Overview of crystals that contain sodium with calculated formation energy and band gap

This table gives calculated values, not measured ones: the formation energy and band gap of 10 crystals that contain sodium, obtained with PBE in Quantum ESPRESSO. The mean atomic mass column derives from the formula of each crystal, not from the calculations. Some of the crystals here exist only on paper, and calculations like these do not tell which of them can be made.

```
crystal             mean atomic mass (u)  formation energy (eV/atom)  band gap (eV)
KNaTaNbO6 (R3)                     43.19                      -2.567          2.299
NaCu4SO3 (P3m1)                    39.69                      -0.413          0.000
NaLaGa8 (C2/m)                     71.97                      -0.325          0.000
NaLiSe2 (P6_3/mmc)                 46.97                      -0.842          0.196
NaAuC2N2 (R-3)                     45.33                      -0.080          1.790
NaZnP2HO7 (P-1)                    21.94                      -1.960          4.543
Na2Zn2AgAu (P-6m2)                 80.26                      -0.114          0.000
Na2PbPN (P4/mmm)                   59.63                       0.322          0.000
NaLiTiCoO4 (Cm)                    25.09                      -2.007          0.155
Na2IrO3 (C2/m)                     47.70                      -1.183          0.000
```

In general, the band gap falls as the mean atomic mass rises, although not in every case. NaLiSe2 departs from this tendency: its mean atomic mass is higher than that of NaCu4SO3 (46.97 u against 39.69 u), yet its band gap is larger (0.196 eV against 0.000 eV).